Minimum direct gaps of crystals of space group P1 that contain nitrogen

This page collects the calculated minimum direct gaps of 9 crystals of space group P1 that contain nitrogen, obtained with PBE in VASP. Unlike the other columns, the mean atomic mass is taken from the formula.

\begin{tabular}{lrr}
\hline
crystal & minimum direct gap (eV) & mean atomic mass (u) \\
\hline
Mg2Zn2Si4P3N5 & 1.9 & 28.4 \\
Zn4SiGe3N8 & 1.8 & 38.7 \\
HfTiSi2N4O2 & 2.5 & 37.1 \\
SiGe3N4O2 & 3.1 & 33.4 \\
Sc2AlIn3N6 & 1.7 & 45.4 \\
Si5Ge7N16 & 3.1 & 31.2 \\
HfSi2PbN4O2 & 1.5 & 53.0 \\
YGa9In2N12 & 1.2 & 46.4 \\
TiSi2GeN4O2 & 2.7 & 26.5 \\
\hline
\end{tabular}

The minimum direct gap averages 2.7 eV among the 4 crystals that contain germanium and 1.8 eV among the rest. Crystals with a larger minimum direct gap mostly have a lower mean atomic mass. SiGe3N4O2 goes against this: its minimum direct gap is larger than that of Mg2Zn2Si4P3N5 (3.1 eV against 1.9 eV), yet its mean atomic mass is higher (33.4 u against 28.4 u).